# The band gaps of crystals that contain hafnium

The table below gives the band gaps of 10 crystals that contain hafnium, calculated with PBE in GPAW. Before these calculations, the structures had been relaxed with PBEsol, which is not the method used for the values here. The mean atomic mass in the table is not a calculated result. It follows directly from the chemical formula.

| crystal | structure | band gap (eV) | mean atomic mass (u) |
|---|---|---|---|
| Sr4ZrHf2SnO12 | P2/m | 4.22 | 55.5 |
| KScHf2O6 | I-42m | 3.24 | 53.7 |
| La4HfTi3O14 | R-3m | 3.05 | 50.1 |
| Hf2SnO6 | P-3m1 | 2.71 | 63.5 |
| ZrHfGe2O6 | P4/mmm | 1.42 | 51.1 |
| CaMgHfGe2 | Cmmm | 0.00 | 77.6 |
| HfTiTa2N4 | P2/m | 0.00 | 80.5 |
| MgHfSi | P6_3/mmc | 0.00 | 77.0 |
| ZrHfTi2Si4 | Pmmm | 0.00 | 59.7 |
| Ba2HfNbO6 | P4/mmm | 0.00 | 64.2 |

Compare band gap and mean atomic mass and you find that the larger the band gap, the lower the mean atomic mass, in most but not all cases. The tendency does not hold everywhere. Take Sr4ZrHf2SnO12 and La4HfTi3O14: Sr4ZrHf2SnO12 has the larger band gap, 4.22 eV against 3.05 eV, but its mean atomic mass of 55.5 u is higher than the 50.1 u of La4HfTi3O14. It helps to group the crystals. Those that contain oxygen, 6 in all, have a mean band gap of 2.44 eV, while the others come to 0.00 eV.